# Ionisation energy, band gap and surface energy of films that contain oxygen

For 12 films that contain oxygen, the ionisation energy, band gap and surface energy were calculated with r2SCAN using GPAW, and the results are given below.

| crystal | crystal structure | film | ionisation energy (eV) | band gap (eV) | surface energy (J/m²) |
|---|---|---|---|---|---|
| BaWO4(001) | I4_1/a | 9.4 Å | 7.25 | 4.98 | 0.5 |
| SiGeO4(100) | Cmmm | 12.1 Å | 8.44 | 3.65 | 1.3 |
| Sr2HfSnO6(100) | I4/m | 5.7 Å | 5.63 | 3.55 | 1.2 |
| HfSnO4(110) | I4_1md | 7.3 Å | 8.05 | 2.94 | 1.5 |
| SnSiO4(100) | P-42_1m | 6.8 Å | 8.01 | 2.81 | 1.1 |
| Ta2O5(010) | Cmmm | 6.6 Å | 5.89 | 2.39 | 0.8 |
| PdAs2O6(11-20) | P-31m | 4.9 Å | 7.60 | 2.00 | 0.5 |
| TiSiO4(010) | Cmmm | 12.6 Å | 7.94 | 1.50 | 1.1 |
| RbO(100) | Immm | 12.5 Å | 2.06 | 1.48 | 0.5 |
| Na3BiO4(100) | I-42m | 13.1 Å | 6.10 | 1.22 | 0.8 |
| CdO(110) | zinc blende | 7.2 Å | 5.83 | 0.84 | 0.9 |
| ZnO(110) | rock salt | 15.1 Å | 5.27 | 0.57 | 1.8 |

When the crystals are ordered by surface energy, the values of the ionisation energy show no clear trend.